Calculated values, MACE-MPA-0 in MACE: mean nearest-neighbour distance, formation energy and density for 14 crystals that contain indium, one row per crystal.

| crystal | structure | mean nearest-neighbour distance (Å) | formation energy (eV/atom) | density (g/cm³) |
|---|---|---|---|---|
| GaInTe3 | R3c | 2.75 | −0.1844 | 6.17 |
| InTl2AuCl6 | P-3m1 | 2.72 | −0.9234 | 4.85 |
| InCu2AgAu2 | I4mm | 2.70 | −0.0194 | 11.46 |
| In3Ni4Ag3 | P2/m | 2.61 | 0.0471 | 8.60 |
| InCu2 | C2/m | 2.61 | 0.0732 | 8.55 |
| Al3InCu2 | Fmm2 | 2.60 | −0.0624 | 5.53 |
| La3Zr3In2C2 | P-4m2 | 2.58 | −0.3219 | 6.79 |
| InCuSe2 | I-42d | 2.50 | −0.4486 | 5.49 |
| Al3Ga4InP8 | Pm | 2.39 | −0.4702 | 3.48 |
| Y2ScInN4 | P2/m | 2.35 | −1.2621 | 6.08 |
| ScGaIn2N4 | Pm | 2.06 | −0.4827 | 5.70 |
| AlIn3O6 | R32 | 2.03 | −2.0368 | 6.48 |
| MgGaInO4 | R3m | 2.01 | −2.1533 | 5.36 |
| ScTa2InO8 | Cm | 1.97 | −2.8137 | 6.76 |

Crystals with a larger mean nearest-neighbour distance mostly have a higher formation energy as well, though not in every case. I note InTl2AuCl6 as an exception. Against Al3InCu2, it has the larger mean nearest-neighbour distance (2.72 Å against 2.60 Å), while its formation energy is lower (−0.9234 eV/atom against −0.0624 eV/atom). GaInTe3 and InCu2 likewise do not fit. I get a larger mean nearest-neighbour distance for GaInTe3 (2.75 Å) than for InCu2 (2.61 Å), and still the formation energy of GaInTe3 (−0.1844 eV/atom) is lower than that of InCu2 (0.0732 eV/atom). The 3 crystals that contain oxygen have a mean formation energy of −2.3346 eV/atom, the others one of −0.3686 eV/atom. The formation energy of InCu2, 0.0732 eV/atom, is the highest formation energy here, while that of ScTa2InO8, −2.8137 eV/atom, is the lowest formation energy. Similar mean nearest-neighbour distance, different formation energy: ScGaIn2N4 has 2.06 Å and −0.4827 eV/atom, AlIn3O6 has 2.03 Å and −2.0368 eV/atom. These calculations don't tell me whether all of these crystals can actually be made. Some exist only on paper.